Maximum shift of a host atom and density of states near the Fermi level of point defects in crystals that contain indium, calculated values

For 12 point defects in crystals that contain indium, we calculated the maximum shift of a host atom and density of states near the Fermi level with PBE, using VASP 6.6.1. The results are given below.

```
crystal,crystal structure,defect,max. shift of a host atom (Å),DOS within 0.4 eV of the Fermi level (states/eV per atom)
In3AsPN,P3m1,"P-on-N antisite, cell of 24 atoms",0.269,0.10
Li2InPb,P4/mmm,"Pb vacancy, cell of 31 atoms",0.095,0.34
GaIn3Pt2,P-4m2,"Ga interstitial, cell of 25 atoms",0.213,0.40
Ga2InSb2P,P3m1,"Ga vacancy (next to 3 P and 1 Sb), cell of 23 atoms",2.205,0.25
Mg5In,P-62m,"Mg vacancy (next to 2 In and 10 Mg), cell of 35 atoms",0.079,0.37
Ti4AlInN2,P-6m2,"In-on-Ti antisite (site 1 of 2), cell of 32 atoms",0.185,0.49
NaIn2,P6/mmm,"B interstitial, cell of 37 atoms",0.249,0.40
In3SbAsN,P3m1,"In vacancy (next to 1 As and 3 Sb), cell of 23 atoms",0.548,0.31
GaInAsN,R3m,"N interstitial, −1% biaxial strain in the (0001) plane, cell of 29 atoms",1.352,0.17
Ga2In2SbAs3,R3m,"In vacancy (site 2 of 2), cell of 31 atoms",0.310,0.28
Al3InCu2,Fmm2,"In-on-Cu antisite, cell of 36 atoms",0.288,0.33
GaInTe2,P2/m,"In vacancy (site 2 of 2), cell of 23 atoms",0.260,0.38
```

Values of the maximum shift of a host atom lie between 0.079 Å, for the Mg vacancy in Mg5In, and 2.205 Å, for the Ga vacancy in Ga2InSb2P. Where the density of states near the Fermi level is higher, the maximum shift of a host atom is usually smaller. The trend does not hold for the B interstitial in NaIn2 and the Pb vacancy in Li2InPb. Although the density of states near the Fermi level of the B interstitial in NaIn2 is higher (0.40 states/eV per atom compared with 0.34 states/eV per atom), its maximum shift of a host atom is larger, at 0.249 Å against 0.095 Å. The mean maximum shift of a host atom is 1.021 Å among the 3 crystals that contain antimony and 0.332 Å among the rest.